The following values are calculated, not measured: band gap and lattice parameter b for 8 crystals of space group Immm that contain nitrogen, obtained with BEEF-vdW in VASP 6.6.1.

\begin{tabular}{lrr}
\hline
crystal & band gap (eV) & b (Å) \\
\hline
La2TaN3O & 0.5 & 4.0850 \\
Lu2TaN3O & 0.4 & 4.0015 \\
Y2TaN3O & 0.4 & 4.0120 \\
Sc2TaN3O & 0.2 & 4.0116 \\
V3CN2 & 0.0 & 4.1162 \\
TaAl2N3O & 0.0 & 4.2171 \\
Hf3CN2 & 0.0 & 4.5676 \\
Ti3CN2 & 0.0 & 4.2735 \\
\hline
\end{tabular}

The lattice parameter b and the band gap broadly move in opposite directions. Crystals with a larger lattice parameter b mostly have a smaller band gap. This does not hold for La2TaN3O and Sc2TaN3O. Although the lattice parameter b of La2TaN3O is larger (4.0850 Å compared with 4.0116 Å), its band gap is larger (0.5 eV compared with 0.2 eV). Lu2TaN3O shows the smallest lattice parameter b (4.0015 Å), and Hf3CN2 the largest (4.5676 Å). The lattice parameter b rises at every step of the series Sc2TaN3O 4.0116 Å, Y2TaN3O 4.0120 Å, La2TaN3O 4.0850 Å, in which one element descends its group.